Crystals that contain oxygen: minimum direct gap, maximum zone-centre phonon frequency without LO shift and mean nearest-neighbour distance

Using LDA as implemented in the unnamed code, the minimum direct gap, maximum zone-centre phonon frequency without LO shift and mean nearest-neighbour distance were calculated for 9 crystals that contain oxygen. The results are shown below.

```
crystal                    minimum direct gap (eV)  max. phonon at Γ, no LO shift (cm⁻¹)  mean nearest-neighbour distance (Å)
MgO (rock salt)                               5.04                                   409                                2.080
BaTiO3 (R3m)                                  2.35                                   512                                2.057
HfO2 (P4_2/nmc)                               4.62                                   677                                2.051
BaSiO3 (cubic perovskite)                     1.99                                   529                                2.026
SiPbO3 (cubic perovskite)                     3.07                                   575                                1.988
SrSiO3 (cubic perovskite)                     4.07                                   650                                1.959
GeO2 (rutile)                                 1.91                                   842                                1.870
SiO2 (rutile)                                 5.81                                   946                                1.754
SiO2 (P3_221)                                 6.11                                  1147                                1.608
```

- Of the crystals in the table, MgO has the largest mean nearest-neighbour distance, 2.080 Å, and SiO2 (P3_221) the smallest, 1.608 Å.
- If we order the crystals by maximum zone-centre phonon frequency without LO shift, the mean nearest-neighbour distance mostly falls along the list.
- A case that runs against it is HfO2, whose maximum zone-centre phonon frequency without LO shift of 677 cm⁻¹ exceeds the 575 cm⁻¹ of SiPbO3, while its mean nearest-neighbour distance of 2.051 Å is larger than the value for SiPbO3, 1.988 Å.